**Crystals of two elements: densities of states near the Fermi level from calculation**

Using GPAW, the densities of states near the Fermi level of the 10 crystals of two elements collected in this table were computed with LDA. Structural relaxation had been carried out separately with PBEsol, prior to the calculations reported here. Mean atomic masses were obtained from the formulas and are not outputs of the calculations.

```
crystal            DOS within 0.2 eV of the Fermi level (states/eV per atom)  mean atomic mass (u)
TiSi (Pnma)                                                            0.303                  38.0
MnFe2 (CdI2 type)                                                      1.627                  55.5
Ni3Ge2 (P-6m2)                                                         0.466                  64.3
Nb2B (I4/mcm)                                                          0.569                  65.5
YCu5 (P6/mmm)                                                          0.559                  67.8
MoAs (NiAs type)                                                       0.520                  85.4
CdPt (WC type)                                                         0.542                 153.7
CeHf (R-3m)                                                            2.454                 159.3
PdPb2 (I4/mcm)                                                         0.485                 173.6
Au4Pd (C2/m)                                                           0.330                 178.9
```

With 2.454 states/eV per atom, CeHf shows the highest density of states near the Fermi level in the table, while the lowest density of states near the Fermi level, 0.303 states/eV per atom, belongs to TiSi. No clear relation between the mean atomic mass and the density of states near the Fermi level is apparent in this table.